Calculated with SevenNet-l3i5 in SevenNet, the mean nearest-neighbour distance and in-plane Young's modulus of 14 single layers are listed here.

```
crystal,mean nearest-neighbour distance (Å),in-plane Young's modulus (N/m)
CdI2,3.038,16
TiCrCl6,2.381,24
P,2.228,40
NbSbC2,2.107,111
Ge,2.370,34
CrCl3,2.361,36
TaNb3S8,2.481,73
CaAl2S4,2.309,89
MgAl2S4,2.274,98
TaSbC2,2.100,107
GeSb2Se4,2.789,55
ZrSe2,2.716,50
BeAl2S4,2.252,95
TiCl3,2.431,17
```

The in-plane Young's modulus is highest for NbSbC2 and lowest for CdI2. A larger mean nearest-neighbour distance tends to go with a lower in-plane Young's modulus, with some exceptions. An exception is TaNb3S8. Its mean nearest-neighbour distance, 2.481 Å, is larger than that of CrCl3, 2.361 Å, but its in-plane Young's modulus, 73 N/m, is higher than the 36 N/m of CrCl3. The tendency likewise fails for GeSb2Se4 against TiCrCl6: a larger mean nearest-neighbour distance (2.789 Å against 2.381 Å) goes with a higher in-plane Young's modulus (55 N/m against 24 N/m). The in-plane Young's modulus averages 26 N/m among the 3 crystals that contain chlorine and 70 N/m among the rest.